# Density, band gap and mean nearest-neighbour distance for a set of crystals that contain rubidium

I calculated density, band gap and mean nearest-neighbour distance for 11 crystals that contain rubidium with r2SCAN, using GPAW. The results are collected in the table below.

| crystal | density (g/cm³) | band gap (eV) | mean nearest-neighbour distance (Å) |
|---|---|---|---|
| RbF (zinc blende) | 2.933 | 5.372 | 2.68 |
| RbI (rock salt) | 3.478 | 4.453 | 3.70 |
| RbH (rock salt) | 2.661 | 3.322 | 3.00 |
| CsRbH2 (P4/mmm) | 3.046 | 2.493 | 3.11 |
| RbScSe2 (R-3m) | 4.337 | 1.778 | 2.91 |
| RbSb2 (C2/m) | 4.424 | 0.611 | 3.17 |
| Rb2SnI6 (Fm-3m) | 4.354 | 0.347 | 3.16 |
| RbKAu2 (Heusler) | 6.633 | 0.186 | 3.48 |
| RbRu2BiO6 (P4/mmm) | 8.063 | 0.000 | 2.10 |
| RbSr3AsSe2 (P4/mmm) | 3.723 | 0.000 | 3.10 |
| Rb2GaAuCl6 (Fm-3m) | 4.118 | 0.000 | 2.66 |

Sorting by band gap shows a tendency: the crystals with a larger band gap mostly have a lower density. RbSb2 and RbSr3AsSe2 are an exception. RbSb2 has the larger band gap (0.611 eV against 0.000 eV). Yet its density is higher, at 4.424 g/cm³ against 3.723 g/cm³.